**A table of films that contain zirconium: mean nearest-neighbour distance and electron affinity**

Here are 9 films that contain zirconium, each with its mean nearest-neighbour distance and electron affinity as calculated using PBE in GPAW.

```
crystal	crystal structure	film	mean nearest-neighbour distance (Å)	electron affinity (eV)
ZrGeO4(001)	I4_1/a	10.7 Å	1.86	3.9
ZrGeSO3(001)	–	11 Å, S at the surface	1.93	4.9
ZrSiC2(10-10)	P6_3mc	8.8 Å	1.95	3.7
ZrHf2TiO8(010)	Cmm2	6.8 Å	1.96	3.9
Zr2Ti2SeO7(100)	–	8 Å, Se at the surface	1.97	4.5
ZrO2(100)	P4_2/nmc	3.6 Å	1.99	2.6
Sr2ZrHfO6(001)	P2_1/c	5.9 Å	2.09	1.8
ZrCoBi(110)	half-Heusler	11.0 Å	2.59	3.8
BaZrS3(001)	Pnma	10.6 Å	2.61	4.7
```

BaZrS3(001) has the largest mean nearest-neighbour distance in the table, 2.61 Å, and ZrGeO4(001) the smallest mean nearest-neighbour distance, 1.86 Å. In this table, the electron affinity does not rise or fall in any consistent way with the mean nearest-neighbour distance. Zr2Ti2SeO7(100) and ZrO2(100) have almost the same mean nearest-neighbour distance, 1.97 Å and 1.99 Å, yet their electron affinity differs clearly: 4.5 eV against 2.6 eV.